The table collects the calculated band gaps of 12 crystals that contain tin, obtained with optB86b-vdW as implemented in VASP 6.6.1. The crystal structures had previously been relaxed with r2SCAN+rVV10. It should be kept in mind that the mean atomic mass follows from the formula and is not a calculated result.

```
crystal           mean atomic mass (u)  band gap (eV)
GeSnS3 (P2_1/c)                     58           1.41
Sn2TeSe (P2_1/m)                   111           0.48
Ca2GeSnF8 (P4mm)                    35           3.80
ZnCuSn2O4 (P4mm)                    54           0.00
SnBiSbTe4 (R-3m)                   137           0.38
SiSnPbC (R3m)                       92           0.00
Sr2GeSnF8 (P4mm)                    43           3.77
PtSn2Se3S3 (Cm)                     85           0.89
Ge7SnSe8 (Cm)                       79           0.82
GeSnPb2F8 (P4mm)                    63           3.48
Sn3Se3S (P2_1/m)                    89           0.00
TaSnTe4 (P2/m)                     135           0.00
```

The 3 crystals that contain fluorine have a mean band gap of 3.68 eV, compared with 0.44 eV for the remaining crystals. An inverse relation between band gap and mean atomic mass is seen: the crystals with a larger band gap mostly show a lower mean atomic mass. One deviation is seen for PtSn2Se3S3 compared with ZnCuSn2O4: the band gap is larger for PtSn2Se3S3 (0.89 eV) than for ZnCuSn2O4 (0.00 eV), whereas the mean atomic mass of PtSn2Se3S3 (85 u) is higher than that of ZnCuSn2O4 (54 u).